**Crystals that contain hafnium and their calculated mean nearest-neighbour distance and formation energy**

We take 14 crystals that contain hafnium and compare their mean nearest-neighbour distance and formation energy, calculated with r2SCAN using VASP.

| crystal | structure | mean nearest-neighbour distance (Å) | formation energy (eV/atom) |
|---|---|---|---|
| YHf2Nb | Pmm2 | 3.064 | 0.208 |
| HfNiPt2Si4 | Pm | 2.399 | −0.518 |
| HfTaGe | I4/mmm | 2.747 | −0.629 |
| ZrHfSiC | R3m | 2.418 | −0.812 |
| Hf2InC | P6_3/mmc | 2.481 | −0.867 |
| HfTiSe4 | I4_1/amd | 2.404 | −1.097 |
| BaHfN2O8 | P-3m1 | 1.544 | −1.435 |
| Hf4CN2 | I-4m2 | 2.233 | −1.474 |
| ZrHf2CN2 | Imm2 | 2.262 | −1.770 |
| Hf2SnPb3O9 | Cm | 2.113 | −2.452 |
| HfTiPb2O6 | P4mm | 2.049 | −2.718 |
| HfTi2TaO8 | Imm2 | 1.982 | −3.395 |
| Ba2HfTiO6 | P4/mmm | 2.177 | −3.592 |
| Sr2ZrHfO6 | P4/mmm | 2.228 | −3.657 |

On the whole, the crystals with a larger mean nearest-neighbour distance are also the ones with a higher formation energy. Compare Sr2ZrHfO6 and BaHfN2O8. The mean nearest-neighbour distance of Sr2ZrHfO6 is larger (2.228 Å against 1.544 Å), but its formation energy is lower (−3.657 eV/atom against −1.435 eV/atom). Compare Hf4CN2 and Sr2ZrHfO6: the mean nearest-neighbour distance is almost equal (2.233 Å against 2.228 Å), the formation energy is not (−1.474 eV/atom against −3.657 eV/atom).